**Calculated elastic constant C11, mean nearest-neighbour distance, elastic constant C44 and maximum zone-centre phonon frequency without LO shift for a set of crystals of three elements**

Calculations with MACE at the MACE-MPA-0 level supply the elastic constant C11, mean nearest-neighbour distance, elastic constant C44 and maximum zone-centre phonon frequency without LO shift of the 7 crystals of three elements assembled in the table.

| crystal | structure | C11 (GPa) | mean nearest-neighbour distance (Å) | C44 (GPa) | max. phonon at Γ, no LO shift (cm⁻¹) |
|---|---|---|---|---|---|
| NbWGe4 | P4/mmm | 260.45 | 2.74 | 110.86 | 253 |
| AlNi2Au | F-43m | 149.72 | 2.58 | 76.69 | 257 |
| Y3ScO | Pm-3m | 104.34 | 2.65 | 61.28 | 299 |
| NaPt2S3 | R-3m | 95.82 | 2.48 | 4.52 | 323 |
| Al2SbAs | R3m | 101.95 | 2.53 | 24.63 | 332 |
| Li2GeC | P6_3/mmc | 60.26 | 2.31 | 18.75 | 567 |
| HfSi4C5 | I-4 | 282.12 | 1.93 | 114.57 | 672 |

On the whole, the maximum zone-centre phonon frequency without LO shift and the mean nearest-neighbour distance move in opposite directions: where the maximum zone-centre phonon frequency without LO shift is higher, the mean nearest-neighbour distance is usually smaller. A counterexample is provided by Y3ScO, whose maximum zone-centre phonon frequency without LO shift is higher than that of AlNi2Au (299 cm⁻¹ against 257 cm⁻¹) while its mean nearest-neighbour distance is larger (2.65 Å against 2.58 Å). The mean nearest-neighbour distance spans the range from 1.93 Å for HfSi4C5 to 2.74 Å for NbWGe4.